The minimum direct gap and effective electron mass listed here for 18 sheets that contain tin are calculated values (r2SCAN+rVV10, VASP 6.6.1).

| crystal | form | minimum direct gap (eV) | electron mass (mₑ) |
|---|---|---|---|
| ZnGeSn2O4 | single layer | 2.712 | 1.985 |
| MgSnP2S6 | single layer | 2.643 | 0.665 |
| GeSnS3 | single layer | 2.228 | 0.513 |
| SnPS3 | single layer | 2.187 | 0.780 |
| SnPb3O4 | 2 layers | 1.714 | 0.493 |
| PtSn2Se3S3 | single layer | 1.527 | 0.999 |
| Sn2SeS3 | single layer | 1.514 | 0.352 |
| PtSnSe4 | single layer | 1.488 | 0.436 |
| SnSe2 | single layer | 1.447 | 0.321 |
| SnSe | 3 layers | 1.404 | 0.181 |
| PtSnSe2S2 | 3 layers | 1.383 | 0.556 |
| Sn2SeS | 3 layers | 1.374 | 0.971 |
| SnSeS | 3 layers | 1.311 | 0.349 |
| SnBiSbTe4 | single layer | 0.893 | 0.130 |
| GeSn2Se3S3 | single layer | 0.879 | 0.341 |
| Ge5Sn3Se4S4 | 2 layers | 0.877 | 0.319 |
| SnPbTe2 | 2 layers | 0.800 | 0.118 |
| GeSnSb4Te8 | 2 layers | 0.549 | 0.086 |

Crystals with a larger effective electron mass tend to have a larger minimum direct gap. Not every pair fits. Although the effective electron mass of Sn2SeS is larger than that of SnPb3O4 (0.971 mₑ, 0.493 mₑ), its minimum direct gap, 1.374 eV, is smaller than the 1.714 eV of SnPb3O4.

The same deviation occurs for PtSnSe2S2 and Sn2SeS3. With 0.556 mₑ against 0.352 mₑ, PtSnSe2S2 has the larger effective electron mass, yet its minimum direct gap of 1.383 eV is smaller than the 1.514 eV of Sn2SeS3. The 3 crystals that contain tellurium have a mean minimum direct gap of 0.747 eV, the others one of 1.646 eV. The minimum direct gap is largest for ZnGeSn2O4 (2.712 eV) and smallest for GeSnSb4Te8 (0.549 eV).